### Results for silver interstitials: defect formation energy and maximum shift of a host atom

This table holds the calculated defect formation energy and maximum shift of a host atom of 6 silver interstitials. The calculations were done in UPET at the PET-MAD-S 1.6 level.

| crystal | crystal structure | defect | defect formation energy (eV) | max. shift of a host atom (Å) |
|---|---|---|---|---|
| AgSnBi | R-3m | Ag interstitial, cell of 25 atoms | 0.264 | 2.118 |
| Ag4Bi4Se7S | R3m | Ag interstitial, cell of 33 atoms | 0.838 | 2.159 |
| GaAgSbCl | R3m | Ag interstitial, cell of 29 atoms | 0.841 | 1.915 |
| K2Ag2TeSe | P4mm | Ag interstitial, cell of 25 atoms | 1.072 | 0.913 |
| AgBr | rock salt | Ag interstitial, cell of 33 atoms | 1.370 | 0.320 |
| Ca3Ag3AsP2 | P-6 | Ag interstitial, cell of 28 atoms | 2.946 | 1.215 |

The Ag interstitial in Ca3Ag3AsP2 has the highest defect formation energy of all entries (2.946 eV), while the Ag interstitial in AgSnBi has the lowest (0.264 eV). On the whole, a higher defect formation energy tends to come with a smaller maximum shift of a host atom. This does not hold for the Ag interstitial in Ag4Bi4Se7S and the Ag interstitial in AgSnBi. The defect formation energy of the Ag interstitial in Ag4Bi4Se7S is higher (0.838 eV against 0.264 eV), but its maximum shift of a host atom of 2.159 Å is larger than the 2.118 Å of the Ag interstitial in AgSnBi. The defect energies are for neutral defects, with atoms exchanged with the pure elements.